Substitution energy, distance to the site's neighbours and density of states near the Fermi level calculated for niobium-doped crystals that contain iridium

The table below lists the substitution energy, distance to the site's neighbours and density of states near the Fermi level of 6 niobium-doped crystals that contain iridium, all calculated with HSE06 in the unnamed code.

| crystal | crystal structure | defect | substitution energy (eV) | mean distance to neighbours (Å) | DOS within 0.4 eV of the Fermi level (states/eV per atom) |
|---|---|---|---|---|---|
| Ti3In3Ir2 | P-62m | Nb-doped, cell of 24 atoms | 0.964 | 2.916 | 0.30 |
| TiIr3 | Cu3Au type | Nb-doped, cell of 32 atoms | 0.123 | 2.724 | 0.49 |
| Ir | fcc | Nb-doped, cell of 36 atoms | -2.530 | 2.709 | 0.68 |
| VIr | P4/mmm | Nb-doped, cell of 32 atoms | -0.209 | 2.752 | 0.71 |
| TaAl4Ir5 | P4/mmm | Nb-doped, cell of 40 atoms | 0.057 | 2.863 | 0.15 |
| VIr3 | Cu3Au type | Nb-doped, cell of 32 atoms | -0.567 | 2.719 | 0.34 |

With 2.916 Å, Nb-doped Ti3In3Ir2 shows the largest distance to the site's neighbours in the table, while the smallest distance to the site's neighbours, 2.709 Å, belongs to Nb-doped Ir. Crystals with a higher substitution energy tend to have a larger distance to the site's neighbours as well. This does not hold for Nb-doped TiIr3 compared with Nb-doped VIr. With a higher substitution energy, 0.123 eV versus -0.209 eV, Nb-doped TiIr3 nonetheless has a smaller distance to the site's neighbours, 2.724 Å versus 2.752 Å. All defects are treated as neutral. Their energies are given for atoms exchanged with the pure elements.